### Table of volume per atom and transverse speed of sound for crystals that contain iridium

The table holds the volume per atom and transverse speed of sound of 12 crystals that contain iridium. All values are my own calculations with MACE-MPA-0, run in MACE 0.3.16.

<table>
<tr><th>crystal</th><th>structure</th><th>volume per atom (Å³)</th><th>transverse speed of sound (km/s)</th></tr>
<tr><td>AgIrGe2</td><td>Pmn2_1</td><td>17.1</td><td>1.87</td></tr>
<tr><td>ScPdIr</td><td>Imma</td><td>17.2</td><td>2.10</td></tr>
<tr><td>Cu3Ir</td><td>Cmmm</td><td>12.7</td><td>2.19</td></tr>
<tr><td>Sr2LaIrO6</td><td>R-3</td><td>15.2</td><td>2.22</td></tr>
<tr><td>CuIr2</td><td>I4/mmm</td><td>13.8</td><td>2.55</td></tr>
<tr><td>PtIr3Si3Ge</td><td>Pm</td><td>15.0</td><td>2.63</td></tr>
<tr><td>CaIrSO2</td><td>P4/mmm</td><td>15.3</td><td>2.76</td></tr>
<tr><td>Ir3RuSi3Ge</td><td>R3</td><td>13.4</td><td>2.81</td></tr>
<tr><td>Ir3SnO8</td><td>Immm</td><td>11.5</td><td>2.83</td></tr>
<tr><td>Mn3Co2IrGe6</td><td>Cmmm</td><td>15.0</td><td>3.00</td></tr>
<tr><td>IrRu2MoO8</td><td>Pm</td><td>11.3</td><td>3.09</td></tr>
<tr><td>IrRu3O8</td><td>Immm</td><td>11.0</td><td>3.16</td></tr>
</table>

The transverse speed of sound ranges from 1.87 km/s for AgIrGe2 to 3.16 km/s for IrRu3O8. Where the transverse speed of sound is higher, the volume per atom tends to be smaller, with some exceptions. Compare CaIrSO2 with Cu3Ir: the first has the higher transverse speed of sound (2.76 km/s against 2.19 km/s) and still the larger volume per atom (15.3 Å³ against 12.7 Å³). A further exception appears when I compare Mn3Co2IrGe6 with Ir3RuSi3Ge. Mn3Co2IrGe6 has the higher transverse speed of sound of the two, 3.00 km/s against 2.81 km/s, yet the volume per atom of Mn3Co2IrGe6 is larger, with 15.0 Å³ against 13.4 Å³ for Ir3RuSi3Ge.